### Computed distance to the site's neighbours and change in volume per atom of selected point defects in crystals that contain vanadium

Using r2SCAN in VASP 6.6.1, I worked out the distance to the site's neighbours and change in volume per atom for 13 point defects in crystals that contain vanadium, and these calculated values make up the table below.

| crystal | crystal structure | defect | mean distance to neighbours (Å) | change in volume (%) |
|---|---|---|---|---|
| TaVO5 | Pnma | Sn-doped, cell of 28 atoms | 1.91 | 2.66 |
| HfTiVN3 | P3m1 | 8.33% O | 2.28 | 0.52 |
| V2H | I4_1/amd | 25% N | 1.90 | 2.77 |
| V | bcc | Pb-doped, cell of 54 atoms | 2.79 | 1.57 |
| NbVN2 | P-6m2 | 11.1% Ta | 2.20 | 0.02 |
| TiVO3 | R3c | 12.5% Pb | 2.43 | 3.21 |
| Nb2VN3 | P-6m2 | 25% Ta | 2.21 | 0.00 |
| BiVO4 | I4_1/a | Zr-doped, cell of 24 atoms | 2.01 | 1.57 |
| Sr3V2O8 | R-3m | 16.7% In | 2.71 | -1.19 |
| VCu3Se4 | P-43m | 25% As | 2.37 | 0.36 |
| TaNbVC3 | P3m1 | Zr-doped, cell of 24 atoms | 2.27 | 1.35 |
| HfVSi | P4/nmm | 12.5% Zr | 2.73 | 0.36 |
| LiV2O5 | Pnma | W-doped, cell of 32 atoms | 1.81 | 0.93 |

For these crystals, the distance to the site's neighbours and the change in volume per atom seem to vary independently of each other. Looking at the change in volume per atom, the two ends of the range are TiVO3 with 12.5% Pb at 3.21 % and Sr3V2O8 with 16.7% In at -1.19 %.